Computed mean nearest-neighbour distance, surface energy and work function for films that contain silicon

In the unnamed code, with PBE, the mean nearest-neighbour distance, surface energy and work function were calculated for 9 films that contain silicon, and the table reports the results.

| crystal | crystal structure | film | mean nearest-neighbour distance (Å) | surface energy (J/m²) | work function (eV) |
|---|---|---|---|---|---|
| Ni3W2Si(10-10) | P6_3/mmc | 12.3 Å | 2.4333 | 2.86 | 4.71 |
| IrSi(100) | Pnma | 16.7 Å | 2.4027 | 2.49 | 4.95 |
| WSi2(0001) | P6_422 | 8.9 Å | 2.4973 | 1.93 | 4.27 |
| WMoSi2Ge2(010) | Amm2 | 7.0 Å | 2.5563 | 1.89 | 4.32 |
| Ru2SiGe(100) | P2_1 | 9.6 Å | 2.4496 | 1.77 | 4.58 |
| Pt2Si(100) | I4/mmm | 9.9 Å | 2.4611 | 1.51 | 5.20 |
| CaZrSi2(010) | Amm2 | 10.2 Å | 2.6398 | 1.50 | 3.59 |
| Y2AlSi2(100) | Immm | 8.2 Å | 2.6772 | 1.41 | 3.66 |
| NiSi2(110) | fluorite | 17.3 Å | 2.3291 | 1.10 | 4.65 |

Of all entries, Pt2Si(100) shows the largest work function and CaZrSi2(010) the smallest, with 5.20 eV and 3.59 eV respectively. The work function and the mean nearest-neighbour distance tend to move in opposite directions: crystals with a larger work function mostly show a smaller mean nearest-neighbour distance. With a work function of 5.20 eV, Pt2Si(100) exceeds NiSi2(110) (4.65 eV) in this respect, yet the mean nearest-neighbour distance of Pt2Si(100), 2.4611 Å, is larger than that of NiSi2(110), 2.3291 Å.